Overview of films with (11-20) faces that contain antimony with calculated ionisation energy, minimum direct gap and electron affinity

The table lists the ionisation energy, minimum direct gap and electron affinity of 14 films with (11-20) faces that contain antimony, calculated with PBEsol in VASP. Before these calculations, we relax all crystal structures with PBE.

```
crystal	crystal structure	film	ionisation energy (eV)	minimum direct gap (eV)	electron affinity (eV)
In2SbP(11-20)	P3m1	17.8 Å	4.57	0.24	4.37
Ga2BiSb(11-20)	R3m	8.9 Å	4.31	0.43	4.06
In2BSb2P(11-20)	P3m1	8.4 Å	4.60	0.63	4.31
GaIn2Sb2As(11-20)	P3m1	9.0 Å	4.73	0.73	4.00
AlIn4Sb3As2(11-20)	R3m	9.0 Å	4.79	0.75	4.05
AlGa3Sb2As2(11-20)	P3m1	10.5 Å	4.88	0.87	4.04
Ga3SbAs2(11-20)	P3m1	8.4 Å	4.82	0.90	4.00
InAlSb2(11-20)	P3m1	6.8 Å	4.99	0.93	4.48
GaInSbAs(11-20)	P3m1	8.7 Å	4.93	0.94	4.00
AlGa2SbAs2(11-20)	P3m1	8.4 Å	4.94	1.05	4.05
B2SbAs(11-20)	P3m1	7.1 Å	5.01	1.05	4.28
InSb(11-20)	wurtzite	7.0 Å	4.96	1.10	4.23
AlGaSbAs(11-20)	P3m1	4.2 Å	5.39	1.61	3.79
BaSb2O6(11-20)	P-31m	10.8 Å	7.01	2.12	4.89
```

The table shows a tendency for the ionisation energy to increase along with the minimum direct gap. The tendency does not hold between AlGa2SbAs2(11-20) and InAlSb2(11-20): the minimum direct gap is 1.05 eV for AlGa2SbAs2(11-20) and 0.93 eV for InAlSb2(11-20), but the ionisation energy is 4.94 eV for AlGa2SbAs2(11-20) and 4.99 eV for InAlSb2(11-20), so AlGa2SbAs2(11-20) has the lower ionisation energy. BaSb2O6(11-20) has the largest minimum direct gap in the table, at 2.12 eV, and In2SbP(11-20) the smallest, at 0.24 eV.